**Crystals of space group R3m that contain tellurium, calculated Fermi velocity, mean nearest-neighbour distance and lattice parameter c**

For 14 crystals of space group R3m that contain tellurium, the Fermi velocity, mean nearest-neighbour distance and lattice parameter c were calculated with PBE+D3(BJ) using VASP. The results are given below.

| crystal | mean Fermi velocity (×10⁵ m/s) | mean nearest-neighbour distance (Å) | c (Å) |
|---|---|---|---|
| SnTeS | 6.3 | 2.8395 | 17.242 |
| NbTe2 | 2.5 | 2.7856 | 20.011 |
| SnTeSe | 6.7 | 2.9272 | 17.550 |
| NbTeSe | 2.8 | 2.6589 | 19.470 |
| PtTeS | 3.3 | 2.5794 | 15.676 |
| HfTeSe | 2.4 | 2.7508 | 19.962 |
| BeSiTeC | 6.1 | 2.0187 | 18.872 |
| Pt2TeS | 6.5 | 2.4671 | 19.197 |
| TiTeSe | 1.9 | 2.6263 | 19.560 |
| Ni2TeSe | 4.6 | 2.3642 | 18.616 |
| ZrTeSe | 2.2 | 2.7675 | 19.866 |
| HgSnTeSe | 2.6 | 2.7869 | 23.876 |
| TaTe2 | 2.7 | 2.7878 | 20.108 |
| NiPtTe2 | 7.0 | 2.5436 | 18.953 |

NiPtTe2 shows the highest Fermi velocity, 7.0 ×10⁵ m/s, while TiTeSe shows the lowest Fermi velocity, 1.9 ×10⁵ m/s. The Fermi velocity is mostly lower where the lattice parameter c is larger, though not in every case. The tendency does not hold for NiPtTe2 and PtTeS. The lattice parameter c of NiPtTe2 is larger, 18.953 Å against 15.676 Å, but its Fermi velocity, 7.0 ×10⁵ m/s, is higher than that of PtTeS, 3.3 ×10⁵ m/s. In the series TiTeSe 1.9 ×10⁵ m/s, ZrTeSe 2.2 ×10⁵ m/s, HfTeSe 2.4 ×10⁵ m/s, one element is replaced by the next one down its group, and the Fermi velocity rises at each step. Although NbTeSe and Pt2TeS differ little in lattice parameter c, with 19.470 Å and 19.197 Å, the Fermi velocity is 2.8 ×10⁵ m/s for NbTeSe and 6.5 ×10⁵ m/s for Pt2TeS. The 3 crystals that contain platinum have a mean Fermi velocity of 5.6 ×10⁵ m/s, the others one of 3.7 ×10⁵ m/s.